# Minimum direct gap, electron affinity and ionisation energy for films with (100) faces that contain selenium

The calculations covered 9 films with (100) faces that contain selenium. They were done in CP2K with LDA. The table records the minimum direct gap, electron affinity and ionisation energy for each. Before these calculations, the structures were relaxed with PBEsol.

| crystal | crystal structure | film | minimum direct gap (eV) | electron affinity (eV) | ionisation energy (eV) |
|---|---|---|---|---|---|
| Pb5Te2Se3(100) | C2/m | 6.4 Å | 0.76 | 4.1 | 4.895 |
| Zr3Se2O4(100) | – | 8 Å, Se at the surface | 0.87 | 5.2 | 5.768 |
| Te8Se(100) | C2 | 14.8 Å | 0.53 | 4.4 | 4.964 |
| Zn5Se2S3(100) | C2 | 4.3 Å | 2.14 | 4.1 | 6.110 |
| ZrSe2(100) | P2_1/c | 12.8 Å | 0.29 | 5.4 | 5.710 |
| MgCd2Se3(100) | I-4m2 | 6.4 Å | 1.70 | 4.1 | 5.837 |
| Zn5TeSeS3(100) | Imm2 | 5.9 Å | 1.42 | 3.9 | 5.185 |
| GaInSe2(100) | Pmn2_1 | 7.9 Å | 0.94 | 4.8 | 5.478 |
| Zn3CdHgSe5(100) | Imm2 | 6.2 Å | 1.21 | 4.2 | 5.418 |

We saw a tendency in the table. Where the minimum direct gap was larger, the electron affinity was mostly smaller. The tendency failed for Zr3Se2O4(100) and Te8Se(100). Zr3Se2O4(100) had a larger minimum direct gap (0.87 eV against 0.53 eV). But its electron affinity of 5.2 eV was larger than the 4.4 eV of Te8Se(100).

Zn5Se2S3(100) and Zn5TeSeS3(100) also broke the trend. The minimum direct gap of Zn5Se2S3(100) was 2.14 eV, and that of Zn5TeSeS3(100) was 1.42 eV. So Zn5Se2S3(100) had the larger minimum direct gap. Even so, its electron affinity of 4.1 eV was larger than the 3.9 eV of Zn5TeSeS3(100). The minimum direct gap was largest for Zn5Se2S3(100) (2.14 eV) and smallest for ZrSe2(100) (0.29 eV). The mean minimum direct gap was 1.59 eV for the 3 crystals that contain zinc. It was 0.85 eV for all other crystals.